Calculated elastic constant C13, heat capacity at 300 K and c-axis thermal expansion coefficient at 300 K of crystals of three elements

The following table gives calculated values of elastic constant C13, heat capacity at 300 K and c-axis thermal expansion coefficient at 300 K for 10 crystals of three elements. All values were obtained with PBEsol in Quantum ESPRESSO 7.5.

```
crystal	C13 (GPa)	isobaric heat capacity at 300 K (J/(K·mol of atoms))	c-axis thermal expansion coefficient at 300 K (×10⁻⁶/K)
Ca2PBr (R-3m)	21.3	24.1	27
LaYO3 (P-6m2)	53.1	21.4	6
Sc3InN4 (I4/mmm)	122.5	19.9	9
KLaO2 (R-3m)	33.0	22.9	24
BaZrO3 (I4/mcm)	94.7	21.2	-3
KYO2 (R-3m)	36.5	21.8	18
CdHgS2 (P3m1)	44.3	23.3	4
ZrHfO4 (I4_1/a)	71.1	19.3	14
Sc3AlN4 (I4/mmm)	126.0	19.1	5
KScO2 (R-3m)	42.6	21.0	15
```

A higher elastic constant C13 is, for the most part, accompanied by a smaller c-axis thermal expansion coefficient at 300 K. Sc3InN4 departs from this tendency. Its elastic constant C13 is higher than that of CdHgS2 (122.5 GPa against 44.3 GPa), yet its c-axis thermal expansion coefficient at 300 K is larger (9 ×10⁻⁶/K against 4 ×10⁻⁶/K).